For this part of the work we calculated the mean nearest-neighbour distance, band gap and density of 8 crystals that contain lithium, using optB88-vdW as implemented in VASP, and the results are collected in the table below. The column for mean atomic mass is derived from the formulas alone and required no calculation.

| crystal | structure | mean nearest-neighbour distance (Å) | band gap (eV) | mean atomic mass (u) | density (g/cm³) |
|---|---|---|---|---|---|
| LiAg2 | P-3m1 | 2.75 | 0.00 | 74 | 7.4 |
| LiGaSe2 | P-4m2 | 2.47 | 1.17 | 59 | 4.2 |
| Li2ScRhO4 | P-3m1 | 1.85 | 1.12 | 28 | 3.8 |
| LiAl2Pd | Heusler | 2.64 | 0.00 | 42 | 4.9 |
| Na3LiCl4 | Pm-3m | 2.75 | 5.38 | 27 | 2.2 |
| Li2InRhO4 | P-3m1 | 1.86 | 0.41 | 37 | 4.8 |
| Li2GaRh | F-43m | 2.59 | 0.00 | 47 | 5.8 |
| LiAg | I4_1/amd | 2.79 | 0.00 | 57 | 5.9 |

Looking across the table, the density and the band gap mostly move in opposite directions, so that a higher density usually comes with a smaller band gap. The comparison between LiGaSe2 and Li2ScRhO4 runs the other way. Although the density of LiGaSe2 is higher, at 4.2 g/cm³ against 3.8 g/cm³, its band gap is larger, at 1.17 eV against 1.12 eV.